Using r2SCAN in VASP 6.6.1, we calculated the effective electron mass, formation energy, effective hole mass and mean nearest-neighbour distance of 9 crystals of space group Pm, and the results are collected in the table below.

```
crystal        electron mass (mₑ)  formation energy (eV/atom)  hole mass (mₑ)  mean nearest-neighbour distance (Å)
Y2Tl2S3O                    0.652                       -1.96            0.45                                2.622
Al3Ga2In5As10               0.057                       -0.45            0.14                                2.506
Al2In2SbAs2P                0.112                       -0.42            0.35                                2.492
Mg3Zn3TeSe3S2               0.190                       -1.11            0.48                                2.444
Si5Ge6Sn                    0.276                        0.05            0.14                                2.410
Mg3ZnSeS3                   0.234                       -1.45            0.56                                2.408
Y3Al3Ga2N8                  0.267                       -1.30            1.49                                1.962
Hf2SiPbO8                   0.479                       -2.80            2.08                                1.956
ZrHfTiGeO8                  1.698                       -3.06            3.07                                1.858
```

As a loose trend, the mean nearest-neighbour distance is smaller in those crystals whose effective hole mass is larger. The comparison of Y2Tl2S3O with Si5Ge6Sn goes against the trend. With 0.45 mₑ to 0.14 mₑ, Y2Tl2S3O has the larger effective hole mass, but with 2.622 Å to 2.410 Å, its mean nearest-neighbour distance is the larger of the two. For mean nearest-neighbour distance, Y2Tl2S3O sits at the upper end of the table with 2.622 Å and ZrHfTiGeO8 at the lower end with 1.858 Å.

It is worth remembering that such calculations say nothing about whether every one of these crystals can be synthesised. Some are known only as predictions.